Calculations with r2SCAN in the unnamed plane-wave code were performed for 8 crystals of space group Cmmm, and the resulting density, mean nearest-neighbour distance and formation energy are collected in the table below. The mean atomic mass in the table is not a result of the calculations but follows from the formula.

| crystal | density (g/cm³) | mean nearest-neighbour distance (Å) | mean atomic mass (u) | formation energy (eV/atom) |
|---|---|---|---|---|
| Ge3Sn | 6.5 | 2.69 | 84.15 | 0.3186 |
| MgIn2Sn | 6.2 | 3.18 | 93.16 | -0.0140 |
| V5Ir | 9.3 | 2.54 | 74.49 | -0.3555 |
| Li7Sn2 | 3.0 | 2.73 | 31.78 | -0.4114 |
| TaVS5 | 2.9 | 2.25 | 56.03 | -0.5154 |
| TiIrO4 | 7.9 | 1.97 | 50.68 | -2.0680 |
| TaVO5 | 4.3 | 1.83 | 44.56 | -2.5236 |
| TiNbMn2O8 | 5.0 | 1.93 | 31.55 | -2.5894 |

In this set, the mean nearest-neighbour distance is largest for MgIn2Sn and smallest for TaVO5, with values of 3.18 Å and 1.83 Å. A higher formation energy tends to go with a larger mean nearest-neighbour distance in this table. An exception is found in Ge3Sn and MgIn2Sn: Ge3Sn has the higher formation energy of the two (0.3186 eV/atom against -0.0140 eV/atom), yet its mean nearest-neighbour distance is smaller than that of MgIn2Sn (2.69 Å against 3.18 Å).